Volume per atom and density of crystals that contain indium

We calculated the volume per atom and density of 20 crystals that contain indium with PBE, using SIESTA 5.4.2, and list them in the table.

| crystal | structure | volume per atom (Å³) | density (g/cm³) |
|---|---|---|---|
| CsInCl2 | Cmcm | 36.030 | 3.67 |
| Mg3GaInO6 | R3m | 12.413 | 4.30 |
| ScAl2InN4 | Pm | 12.847 | 4.36 |
| Al3Ga2InN6 | Cm | 11.932 | 4.86 |
| GaIn4As3P2 | R3m | 27.531 | 4.92 |
| LiInTe2 | I4/mcm | 29.688 | 5.27 |
| Al3In3Bi2SbAs3 | Cm | 31.103 | 5.29 |
| Y2Sc3InAs6 | Cm | 22.829 | 5.32 |
| Zn2InPO2 | I4/mmm | 15.459 | 5.52 |
| YGa2InO6 | P-3m1 | 12.539 | 5.82 |
| La6ZnInC2 | P4/mmm | 28.680 | 6.01 |
| GaIn2AuSb4 | R3m | 33.841 | 6.03 |
| TaInSe4 | Cmmm | 26.767 | 6.32 |
| Sc2GaIn2N5 | Cm | 11.952 | 6.38 |
| YInN2 | I4_1/amd | 14.143 | 6.80 |
| In2TeN | R-3m | 21.505 | 7.17 |
| Cr3In2 | R-3m | 16.561 | 7.73 |
| InNi4Si | P-6m2 | 12.700 | 8.23 |
| InCu4 | P-6m2 | 14.426 | 8.49 |
| In3Ni2Au | Cccm | 19.741 | 9.24 |

In this table, the volume per atom and the density show no clear relation to each other. Density follows directly from two quantities, the mean atomic mass and the volume per atom: it is the first divided by the second, and with u and Å³ as units the result times 1.6605 is the density in g/cm³.

The highest density belongs to In3Ni2Au (9.24 g/cm³) and the lowest to CsInCl2 (3.67 g/cm³). If we separate the 3 crystals that contain aluminium from the rest, their mean density is 4.84 g/cm³, compared with 6.31 g/cm³ for the rest.